Crystals that contain selenium: density, formation energy and elastic constant C13

For 9 crystals that contain selenium, the density, formation energy and elastic constant C13 were calculated with PET-MAD-S 1.6+D3(BJ), using UPET. The results are collected in the table that follows. Calculations of this kind cannot show whether all of these crystals can actually be made, and some of them exist only on paper.

| crystal | density (g/cm³) | formation energy (eV/atom) | C13 (GPa) |
|---|---|---|---|
| Hg5Se2S3 (R3m) | 7.7 | -0.25 | 39.2 |
| ZnSnPbSe4 (I-4) | 5.5 | -0.48 | 18.8 |
| HfSn4Se2S8 (P3m1) | 5.0 | -0.82 | 11.6 |
| Cd7Se3S4 (R3m) | 5.2 | -0.80 | 42.5 |
| Y2TeSe2 (I-4m2) | 4.6 | -1.79 | 37.4 |
| AlPSe2S2 (P-4) | 3.0 | -0.62 | 11.0 |
| ZrHf2Se3S3 (P3m1) | 6.0 | -1.73 | 9.0 |
| GaInSe2 (P-3m1) | 5.3 | -0.65 | 11.0 |
| AlBiTeSe2 (R3m) | 6.5 | -0.51 | 17.3 |

The elastic constant C13 does not appear to follow the formation energy in any recognisable way here. The highest elastic constant C13 in the table belongs to Cd7Se3S4 (42.5 GPa), the lowest to ZrHf2Se3S3 (9.0 GPa).